**Point defects in crystals that contain iron and their density of states near the Fermi level and distance to the site's neighbours**

Unnamed-code calculations with r2SCAN+rVV10 supplied the density of states near the Fermi level and distance to the site's neighbours of the 11 point defects in crystals that contain iron tabulated below.

```
crystal  crystal structure                      defect  DOS within 0.4 eV of the Fermi level (states/eV per atom)  mean distance to neighbours (Å)
Fe2B                I4/mcm  Al-doped, cell of 24 atoms                                                        0.5                            2.302
Fe5SiB2             I4/mcm  Al-doped, cell of 32 atoms                                                        0.5                            2.319
FeCo2Si            Heusler  Cu-doped, cell of 32 atoms                                                        0.3                            2.435
FeSi             CsCl type  Sn-doped, cell of 32 atoms                                                        0.5                            2.459
LaFeSi              P4/nmm  Zn-doped, cell of 24 atoms                                                        0.7                            2.463
Fe3Ge                Fm-3m  Ni-doped, cell of 32 atoms                                                        0.7                            2.481
AlFeCo2            Heusler  Cd-doped, cell of 32 atoms                                                        0.5                            2.528
Fe                     fcc                    6.25% Co                                                        0.9                            2.558
FeNi3           Cu3Au type  Zr-doped, cell of 32 atoms                                                        0.6                            2.574
GaFe3                Fm-3m                      25% Sn                                                        0.7                            2.594
Zr2Fe               I4/mcm  Mn-doped, cell of 24 atoms                                                        1.0                            2.731
```

The density of states near the Fermi level and the distance to the site's neighbours mostly rise together in this table. Al-doped Fe2B runs against this tendency: its density of states near the Fermi level of 0.5 states/eV per atom is higher than that of Cu-doped FeCo2Si (0.3 states/eV per atom), yet its distance to the site's neighbours, 2.302 Å, is smaller than the 2.435 Å of Cu-doped FeCo2Si.